Below are 7 point defects in crystals that contain chlorine. Their maximum gap near the Fermi level and outward shift of the neighbours come from calculations with r2SCAN, run in the unnamed code.

| crystal | crystal structure | defect | max. gap near the Fermi level (eV) | mean outward shift of neighbours (Å) |
|---|---|---|---|---|
| ThCs2Cl6 | P-3m1 | Cl vacancy, cell of 26 atoms | 4.552 | 0.08 |
| Li5BrCl4 | I4/mmm | Br-on-Cl antisite (site 1 of 2), cell of 50 atoms | 6.611 | 0.09 |
| LaCl3 | P6_3/m | Cl vacancy, cell of 23 atoms | 3.851 | 0.05 |
| LaBi2ClO4 | P4/mmm | La-on-Bi antisite, cell of 32 atoms | 2.229 | 0.06 |
| TlCl | rock salt | Tl vacancy, cell of 31 atoms | 2.716 | 0.08 |
| Na3ClO | Pm-3m | O vacancy, cell of 39 atoms | 1.486 | 0.06 |
| Li6BrClO2 | P4/mmm | Cl-on-Br antisite, cell of 40 atoms | 5.338 | -0.03 |

The maximum gap near the Fermi level is largest for the Br-on-Cl antisite in Li5BrCl4 (6.611 eV) and smallest for the O vacancy in Na3ClO (1.486 eV). Knowing the outward shift of the neighbours of a crystal here tells us little about its maximum gap near the Fermi level. The two are not clearly related.